**Results table: band gaps of crystals that contain indium**

The table below lists the band gaps of 10 crystals that contain indium, calculated with PBE in SIESTA. Prior to the calculations, each structure was relaxed with LDA. Mean atomic masses were derived from the formulas, not obtained from the calculations.

| crystal | band gap (eV) | mean atomic mass (u) |
|---|---|---|
| ScAlInN3 (P3m1) | 1.68 | 38.1 |
| InGaZnO4 (R3m) | 1.51 | 44.8 |
| ScInN2 (P4/mmm) | 0.76 | 46.9 |
| Al4InSbAs4 (Imm2) | 1.11 | 64.4 |
| In2CdS4 (spinel) | 1.53 | 67.2 |
| GaInCo4 (P-6m2) | 0.00 | 70.0 |
| InMo3S3 (P6_3/m) | 0.00 | 71.3 |
| InNiCu (P3m1) | 0.00 | 79.0 |
| InTlCo4 (P-6m2) | 0.00 | 92.5 |
| In3Ag2Au (Amm2) | 0.00 | 126.2 |

Band gap and mean atomic mass tend to move in opposite directions here, with some exceptions. Compare In2CdS4 with ScInN2. The band gap of In2CdS4 is larger (1.53 eV against 0.76 eV), yet its mean atomic mass (67.2 u) is higher than that of ScInN2 (46.9 u). Calculated with PBE, band gaps are usually smaller than those measured.